The table lists the formation energy, volume per atom, minimum direct gap and density of 8 crystals of space group I-42d. All values were calculated with r2SCAN+rVV10 in the unnamed plane-wave code.

```json
[
  {"crystal": "LiYS2", "formation energy (eV/atom)": -1.94, "volume per atom (Å³)": 25.134, "minimum direct gap (eV)": 3.5, "density (g/cm³)": 2.642},
  {"crystal": "ScAlN2", "formation energy (eV/atom)": -1.70, "volume per atom (Å³)": 12.254, "minimum direct gap (eV)": 3.1, "density (g/cm³)": 3.386},
  {"crystal": "LiGaS2", "formation energy (eV/atom)": -1.25, "volume per atom (Å³)": 19.706, "minimum direct gap (eV)": 3.6, "density (g/cm³)": 2.966},
  {"crystal": "LiInS2", "formation energy (eV/atom)": -1.18, "volume per atom (Å³)": 22.459, "minimum direct gap (eV)": 2.7, "density (g/cm³)": 3.436},
  {"crystal": "NaPN2", "formation energy (eV/atom)": -0.86, "volume per atom (Å³)": 10.652, "minimum direct gap (eV)": 5.5, "density (g/cm³)": 3.195},
  {"crystal": "MgZnTe2", "formation energy (eV/atom)": -0.76, "volume per atom (Å³)": 30.701, "minimum direct gap (eV)": 2.4, "density (g/cm³)": 4.663},
  {"crystal": "HgZnTe2", "formation energy (eV/atom)": -0.34, "volume per atom (Å³)": 31.162, "minimum direct gap (eV)": 0.6, "density (g/cm³)": 6.943},
  {"crystal": "CuPN2", "formation energy (eV/atom)": -0.33, "volume per atom (Å³)": 9.500, "minimum direct gap (eV)": 2.4, "density (g/cm³)": 5.355}
]
```

- Density and minimum direct gap mostly run in opposite directions. A higher density usually comes with a smaller minimum direct gap.
- An exception is NaPN2. Its density of 3.195 g/cm³ is higher than the 2.642 g/cm³ of LiYS2. Its minimum direct gap of 5.5 eV is larger than the 3.5 eV of LiYS2.
- The density ranges from 2.642 g/cm³ for LiYS2 to 6.943 g/cm³ for HgZnTe2.